**Tabulated density and lattice parameter a of crystals of the CsCl type that contain strontium**

The following table contains calculated values of the density and lattice parameter a for 7 crystals of the CsCl type that contain strontium. The calculations were performed in VASP with LDA. The mean atomic mass is included for reference. It is determined by the formula, not by the calculations.

| crystal | mean atomic mass (u) | density (g/cm³) | a (Å) |
|---|---|---|---|
| BaSr | 112 | 3.6 | 4.70 |
| SrCd | 100 | 5.6 | 3.90 |
| SrO | 52 | 6.1 | 3.05 |
| SrCa | 64 | 2.5 | 4.38 |
| SrMg | 56 | 2.8 | 4.05 |
| SrLa | 113 | 4.7 | 4.31 |
| SrTl | 146 | 7.8 | 3.95 |

The density ranges from 2.5 g/cm³ for SrCa to 7.8 g/cm³ for SrTl. The data indicate that density and lattice parameter a tend to move in opposite directions. A higher density is mostly accompanied by a smaller lattice parameter a. The tendency is not followed by BaSr and SrCa. Here BaSr has the higher density, 3.6 g/cm³ compared with 2.5 g/cm³, while its lattice parameter a of 4.70 Å is larger than the value of 4.38 Å for SrCa. Calculations with LDA usually underestimate the volume slightly, and the density is accordingly slightly overestimated.